**Elastic constant C12, Poisson's ratio, lattice parameter c and Young's modulus of crystals of space group P4_2/nmc**

We used the unnamed code with rVV10 to calculate the elastic constant C12, Poisson's ratio, lattice parameter c and Young's modulus of 8 crystals of space group P4_2/nmc. The table shows the values.

```
crystal	C12 (GPa)	Poisson's ratio	c (Å)	Young's modulus (GPa)
HgI2	7.90	0.36	12.276	14
CuI2	17.44	0.36	12.102	19
CdI2	6.74	0.34	12.502	16
MgI2	4.59	0.32	12.614	17
SnS2	8.06	0.30	10.762	37
ZnI2	4.35	0.30	12.372	23
GeS2	1.17	0.29	10.882	45
SiS2	-5.41	0.27	11.030	52
```

Of all entries, CuI2 has the highest elastic constant C12 (17.44 GPa). SiS2 has the lowest (-5.41 GPa). The elastic constant C12 and the Poisson's ratio tend to rise together. An exception is SnS2. Its elastic constant C12 is higher than that of CdI2 (8.06 GPa against 6.74 GPa), but its Poisson's ratio is lower: 0.30 against 0.34. Crystals that contain sulfur (3 of them) have a mean elastic constant C12 of 1.27 GPa, compared with 8.20 GPa for the others.